Calculated shear modulus and elastic constant C11 for crystals of two elements

The values in this table were calculated, not taken from elsewhere: shear modulus and elastic constant C11 for 18 crystals of two elements, from PET-OMat-S runs in UPET 0.3.1.

```
crystal    structure  shear modulus (GPa)  C11 (GPa)
Be12Co        I4/mmm                  106        306
NbMo2    cubic Laves                   34        246
TaB2          P6/mmm                  200        594
GaAs     zinc blende                   38         95
CoSn       CsCl type                   17        139
CrSi2         P6_422                  138        388
Au5Pd3          P4mm                   26        179
Pt2Sn3      P6_3/mmc                   27        132
Ge3Sb4        P6_3/m                    9         32
TiMo3          Fm-3m                   57        287
HgTe          P3_221                    8         21
WSi2          I4/mmm                  160        375
CuPd       CsCl type                   44        169
CuPt7          Fm-3m                   55        265
NbW        CsCl type                   56        334
PtSb       NiAs type                   24        150
YCl3       ReO3 type                   17         96
Cu8Ru         I4/mmm                   49        233
```

The shear modulus ranged from 8 GPa for HgTe up to 200 GPa for TaB2. Crystals with a higher elastic constant C11 mostly had a higher shear modulus as well. PtSb and GaAs did not fit this. The elastic constant C11 of PtSb was higher (150 GPa against 95 GPa), but its shear modulus was lower, 24 GPa against 38 GPa. NbMo2 and CuPd broke the trend as well: NbMo2 had the higher elastic constant C11 (246 GPa against 169 GPa), yet its shear modulus was lower than that of CuPd (34 GPa against 44 GPa).